## Electron affinity and surface energy of films with (100) faces

What the table holds is the electron affinity and surface energy of 14 films with (100) faces, and every value comes from a PBEsol calculation run in VASP 6.6.1.

| crystal | crystal structure | film | electron affinity (eV) | surface energy (J/m²) |
|---|---|---|---|---|
| AlCuO2(100) | Pna2_1 | 10.4 Å | 4.1 | 1.02 |
| LaTaSi2O8(100) | I-4m2 | 3.4 Å | 5.0 | 0.89 |
| Li2ScInO4(100) | I-4m2 | 4.2 Å | 2.9 | 0.83 |
| GaCuO2(100) | Pna2_1 | 8.0 Å | 4.9 | 0.77 |
| Ga3SbAs2(100) | Imm2 | 6.2 Å | 4.8 | 0.66 |
| In3As2N(100) | Imm2 | 8.1 Å | 4.3 | 0.56 |
| Cd2Pb3Te5(100) | C2/m | 6.4 Å | 4.6 | 0.48 |
| GaInSeS(100) | Pmn2_1 | 7.7 Å | 4.6 | 0.44 |
| Zn5TeSe2S2(100) | Imm2 | 6.0 Å | 3.8 | 0.44 |
| AlGa2Bi3(100) | I-4m2 | 4.5 Å | 3.8 | 0.37 |
| NaLiGa2Te4(100) | I-4 | 10.1 Å | 3.7 | 0.35 |
| Sr2Li2TeC(100) | Pmn2_1 | 6.2 Å | 2.9 | 0.30 |
| Rb4PCl(100) | Pmn2_1 | 10.7 Å | 1.9 | 0.20 |
| NaBF4(100) | Cmcm | 6.8 Å | 1.5 | 0.10 |

Of all the crystals here, LaTaSi2O8(100) gives the largest electron affinity, 5.0 eV, and NaBF4(100) the smallest electron affinity, 1.5 eV. Broadly, crystals with a higher surface energy also have a larger electron affinity, though not every pair follows this. Not every pair fits. With 0.83 J/m², Li2ScInO4(100) has a higher surface energy than GaInSeS(100) (0.44 J/m²), and still its electron affinity of 2.9 eV is smaller than that of GaInSeS(100), 4.6 eV. If you put AlCuO2(100) next to Ga3SbAs2(100), you see the tendency fail again. The surface energy of AlCuO2(100) is higher (1.02 J/m² against 0.66 J/m²), but its electron affinity (4.1 eV) is smaller than that of Ga3SbAs2(100) (4.8 eV).